### Degree of spin polarisation near the Fermi level and density of states near the Fermi level of crystals that contain iron

The table lists the degree of spin polarisation near the Fermi level and density of states near the Fermi level of 13 crystals that contain iron, all calculated with PBE in VASP 6.6.1.

| crystal | degree of spin polarisation (%) | DOS within 0.2 eV of the Fermi level (states/eV per atom) |
|---|---|---|
| Fe5Co3 (Im-3m) | 23.48 | 0.41 |
| FeMo3N4 (P2/m) | 1.60 | 0.59 |
| MgFeO3 (R-3) | 100.00 | 0.59 |
| TaFePb2S6 (Fm-3m) | 33.19 | 0.61 |
| Ta2MnFe (P4/mmm) | 57.99 | 0.66 |
| Nb2MnFe (P4/mmm) | 50.14 | 0.79 |
| Fe3CoNiPd (Amm2) | 66.73 | 0.87 |
| V2MnFe (P4/mmm) | 48.20 | 0.90 |
| Fe2Co2NiPd3 (P2/m) | 69.59 | 0.91 |
| MnFe2Co2Ni (P4/mmm) | 59.09 | 0.93 |
| Fe2PBr (R3m) | 69.06 | 1.08 |
| FeNi6Pt (P4/mmm) | 66.72 | 1.27 |
| MnFeNi2 (C2/m) | 1.29 | 1.51 |

In these data, the degree of spin polarisation near the Fermi level does not follow the density of states near the Fermi level in any clear way. Going down the group in the series V2MnFe 0.90 states/eV per atom, Nb2MnFe 0.79 states/eV per atom, Ta2MnFe 0.66 states/eV per atom, the density of states near the Fermi level decreases at every step.

These results say nothing about whether every crystal here can be made. Some of them exist only on paper.